**Values of minimum direct gap, ionisation energy and electron affinity in a set of sheets that contain zinc**

The table lists the minimum direct gap, ionisation energy and electron affinity of 6 sheets that contain zinc, calculated with HSE06@PBE in GPAW. All calculations used structures relaxed beforehand with r2SCAN+D3(BJ).

| crystal | form | minimum direct gap (eV) | ionisation energy (eV) | electron affinity (eV) |
|---|---|---|---|---|
| ZnGeCl6 | 2 layers | 3.972 | 8.690 | 4.72 |
| MgZnI4 | 2 layers | 3.188 | 6.806 | 3.90 |
| Zn3CdCl8 | 2 layers | 5.589 | 8.742 | 3.18 |
| ZnI2 | 2 layers | 3.585 | 6.583 | 3.02 |
| ZnCdH4O4 | single layer | 4.047 | 5.533 | 1.56 |
| ZnH2O2 | 4 layers | 4.309 | 5.337 | 1.11 |

ZnH2O2 sits at the bottom of the electron affinity range with 1.11 eV, and ZnGeCl6 at the top with 4.72 eV. A larger electron affinity mostly goes with a higher ionisation energy, though not in every case. ZnGeCl6 runs against this trend: its electron affinity is larger than that of Zn3CdCl8 (4.72 eV against 3.18 eV), yet its ionisation energy is lower (8.690 eV against 8.742 eV).